**Fermi velocity, mean nearest-neighbour distance and density of states near the Fermi level of elemental crystals**

I ran r2SCAN+D3(BJ) calculations in VASP for 13 elemental crystals. The table gives their Fermi velocity, mean nearest-neighbour distance and density of states near the Fermi level.

| crystal | structure | mean Fermi velocity (×10⁵ m/s) | mean nearest-neighbour distance (Å) | DOS within 0.2 eV of the Fermi level (states/eV per atom) |
|---|---|---|---|---|
| Ag | R-3m | 13.79 | 2.88 | 0.27 |
| Sb | bcc | 15.10 | 3.24 | 0.58 |
| Bi | Pm-3m | 17.89 | 3.23 | 0.52 |
| Ag | P6_3/mmc | 14.34 | 2.88 | 0.26 |
| Ca | fcc | 4.62 | 3.91 | 1.18 |
| Sb | fcc | 14.52 | 3.35 | 0.67 |
| La | fcc | 4.46 | 3.69 | 1.74 |
| La | hcp | 3.69 | 3.68 | 1.81 |
| Zn | hcp | 15.14 | 2.60 | 0.17 |
| Br | Immm | 8.57 | 2.60 | 0.54 |
| Br | I4/mmm | 13.04 | 2.84 | 0.42 |
| I | I4/mmm | 12.86 | 3.21 | 0.48 |
| Se | Pmma | 10.64 | 2.62 | 0.43 |

Crystals with a higher density of states near the Fermi level mostly have a larger mean nearest-neighbour distance as well. It is a tendency, not a strict rule. Compare Br (Immm) with Ag (R-3m). Br (Immm) has the higher density of states near the Fermi level of the two, 0.54 states/eV per atom against 0.27 states/eV per atom. Its mean nearest-neighbour distance is still smaller, 2.60 Å against 2.88 Å.